Using VASP 6.6.1 with revTPSS, we obtained the effective electron mass and lattice parameter b of 6 crystals of space group Imm2 that contain oxygen, listed in the table below.

| crystal | electron mass (mₑ) | b (Å) |
|---|---|---|
| SiGeSn2O8 | 0.2 | 6.505 |
| Hf2SiGeO8 | 0.4 | 6.539 |
| Zr2SiGeO8 | 0.4 | 6.565 |
| LaLuAl2O6 | 0.8 | 7.416 |
| LaScAl2O6 | 1.5 | 7.428 |
| LaYAl2O6 | 0.7 | 7.490 |

The effective electron mass spans from 0.2 mₑ for SiGeSn2O8 to 1.5 mₑ for LaScAl2O6. The lattice parameter b and the effective electron mass tend to move together. Where the lattice parameter b is larger, the effective electron mass is mostly larger too.

An exception appears between LaYAl2O6 (lattice parameter b 7.490 Å, effective electron mass 0.7 mₑ) and LaLuAl2O6 (lattice parameter b 7.416 Å, effective electron mass 0.8 mₑ). The lattice parameter b is larger for LaYAl2O6, but its effective electron mass is smaller. LaLuAl2O6 and LaScAl2O6 nearly match in lattice parameter b (7.416 Å and 7.428 Å). In effective electron mass they are clearly apart, with 0.8 mₑ for LaLuAl2O6 and 1.5 mₑ for LaScAl2O6.